The workflow computed outward shift of the neighbours and maximum shift of a host atom for 13 cadmium vacancies. It used PET-OMat-S as the method and UPET 0.3.1 as the program. The results are collected in the following table.

| crystal | crystal structure | defect | mean outward shift of neighbours (Å) | max. shift of a host atom (Å) |
|---|---|---|---|---|
| Cd2TeSe | P-4m2 | Cd vacancy, cell of 31 atoms | -0.3 | 0.54 |
| Zn3Cd2HgTe6 | P3m1 | Cd vacancy (site 2 of 2), cell of 35 atoms | -0.3 | 0.28 |
| CdTe | zinc blende | Cd vacancy, cell of 31 atoms | -0.2 | 0.25 |
| Mg3Cd3Te5Se | P3m1 | Cd vacancy (site 2 of 3), cell of 35 atoms | -0.2 | 0.22 |
| CdZnS2 | R3m | Cd vacancy, cell of 27 atoms | -0.2 | 0.25 |
| MgCd2AsP | P3m1 | Cd vacancy (next to 3 As, 3 Cd and 1 P), cell of 29 atoms | -0.2 | 0.31 |
| Zn2Cd3Se2S3 | R3m | Cd vacancy (site 1 of 3), cell of 29 atoms | -0.1 | 0.17 |
| NaCdSb | Pnma | Cd vacancy, cell of 23 atoms | 0.0 | 0.33 |
| BaCd2P2 | P-3m1 | Cd vacancy, cell of 29 atoms | 0.1 | 0.18 |
| ZnCdO2 | P3m1 | Cd vacancy, cell of 35 atoms | 0.1 | 0.32 |
| CdBr2 | – | Cd vacancy, sheet, cell of 35 atoms | 0.1 | 0.11 |
| CdCl2 | – | Cd vacancy, sheet, cell of 35 atoms | 0.2 | 0.17 |
| CdO | wurtzite | Cd vacancy, cell of 35 atoms | 0.3 | 0.87 |

The maximum shift of a host atom is largest for the Cd vacancy in CdO (0.87 Å) and smallest for the Cd vacancy in CdBr2 (0.11 Å). In this table, the maximum shift of a host atom and the outward shift of the neighbours show no clear relation.